Here we compare 12 crystals that contain aluminium by their density and effective hole mass. The values are not measured but calculated, with PBE+D3(BJ) in GPAW.

\begin{tabular}{lrr}
\hline
crystal & density (g/cm³) & hole mass (mₑ) \\
\hline
AlIn3Se4 (P3m1) & 5.1 & 0.21 \\
AlGa2Sb3 (P3m1) & 5.1 & 0.07 \\
AlGa2As3 (P3m1) & 4.7 & 0.12 \\
GaAlAs2 (P3m1) & 4.5 & 0.17 \\
Al2Ga3As3P2 (Cm) & 4.2 & 0.20 \\
Al3Sb2As (Imm2) & 4.1 & 0.20 \\
Al2Ga9InSe3S9 (P31m) & 4.0 & 0.40 \\
AlGa3SeS3 (P3m1) & 3.8 & 0.43 \\
AlGa2P3 (P3m1) & 3.5 & 0.26 \\
Al4SbAsP2 (Pmm2) & 3.3 & 0.37 \\
Al8Se5S3 (P3m1) & 3.1 & 0.49 \\
Al2SeS (Cm) & 3.0 & 0.51 \\
\hline
\end{tabular}

As a rule, though not always, the crystals whose effective hole mass is larger are those whose density is lower. The tendency has exceptions. One is AlIn3Se4, which has a larger effective hole mass than GaAlAs2 (0.21 mₑ against 0.17 mₑ) but a density of 5.1 g/cm³, higher than the 4.5 g/cm³ of GaAlAs2.